**Table of band gap on the k-point mesh, net spin moment per atom and volume per atom: crystals of four elements**

We calculated the band gap on the k-point mesh, net spin moment per atom and volume per atom of 9 crystals of four elements with PBE+U, using VASP 6.6.1. The results are collected in the table. Zero stands for any gap under 0.1 eV.

| crystal | structure | gap on the k-point mesh (eV) | net moment per atom (μB) | volume per atom (Å³) |
|---|---|---|---|---|
| K2ZnNiF6 | P4/mmm | 4.14 | 0.00 | 13.8 |
| MgMnC2O6 | R-3 | 4.08 | 0.50 | 10.2 |
| NaNbCr2O6 | R3 | 2.28 | 0.60 | 11.3 |
| La2Ti3CoO10 | I-4m2 | 1.90 | 0.19 | 12.7 |
| Ta2VCo2O8 | C2/c | 1.30 | 0.00 | 11.7 |
| Mn2Ga2In2O9 | Pbam | 0.54 | 0.40 | 12.1 |
| V2CrTl3O6 | C2/m | 0.00 | 0.57 | 15.6 |
| Eu3Zn4Co5Ni3 | P6_3mc | 0.00 | 0.98 | 16.4 |
| EuMgAl3Co | Pmma | 0.00 | 0.00 | 19.3 |

Sorting the crystals by net spin moment per atom does not bring the band gap on the k-point mesh into any recognisable order.